For 8 crystals of space group Cm, effective hole mass and minimum direct gap were calculated with PBE using the unnamed plane-wave code. The results are given below. The mean atomic mass is not a calculated result. It follows from the chemical formula.

```
crystal,hole mass (mₑ),mean atomic mass (u),minimum direct gap (eV)
Y2TaSbO8,2.3,50.7,3.634
Al5GaN6,0.7,24.1,3.561
Zn7HgSe2S6,0.4,63.0,1.177
ZnBe3TeSe2S,0.4,51.3,1.755
Zn3CdSeS3,0.4,60.5,1.446
Ba4Cu2Se3O3,0.3,80.1,0.504
MgCd4Te4S,0.2,101.6,0.806
Zn3CdTe2SeS,0.2,84.3,0.662
```

A larger effective hole mass mostly goes with a lower mean atomic mass in this table. Y2TaSbO8 and Al5GaN6 do not follow this tendency. Y2TaSbO8 has the larger effective hole mass (2.3 mₑ against 0.7 mₑ), but its mean atomic mass is higher (50.7 u against 24.1 u). Averaged over the 5 entries that contain sulfur, the effective hole mass is 0.3 mₑ, compared with 1.1 mₑ for the rest.